**Calculated volume per atom and formation energy of crystals of four elements**

Calculated values of the volume per atom and formation energy are presented for 9 crystals of four elements. The calculations were carried out with VASP at the PBEsol level. The mean atomic mass is not a calculated quantity but follows directly from the chemical formula.

```
crystal              volume per atom (Å³)  mean atomic mass (u)  formation energy (eV/atom)
AlGaTlSb3 (Imm2)                     31.3                111.06                        0.00
HfGeSn2As4 (Cm)                      28.0                 98.53                        0.04
In5Ag3Au2Bi2 (Cm)                    23.1                142.47                        0.01
La8Te3SO8 (P4/mmm)                   21.0                 82.71                       −3.10
ZnAu2GeS4 (I-42m)                    20.7                 82.52                       −0.23
ZrCo2NiGe4 (Pm)                      14.5                 69.79                       −0.29
Hf5TiCr2N8 (I4/mmm)                  10.6                 72.27                       −1.60
Hf2NbMo3N6 (P-62m)                   10.5                 68.48                       −1.08
Mg2TiSiO6 (R-3)                       9.5                 22.06                       −2.94
```

A larger volume per atom is, for the most part, accompanied by a higher mean atomic mass. One exception is AlGaTlSb3 relative to In5Ag3Au2Bi2. The volume per atom is 31.3 Å³ for AlGaTlSb3 and 23.1 Å³ for In5Ag3Au2Bi2, but the mean atomic mass of AlGaTlSb3, 111.06 u, is lower than the 142.47 u of In5Ag3Au2Bi2. Across the table, the volume per atom spans from 9.5 Å³ in Mg2TiSiO6 up to 31.3 Å³ in AlGaTlSb3.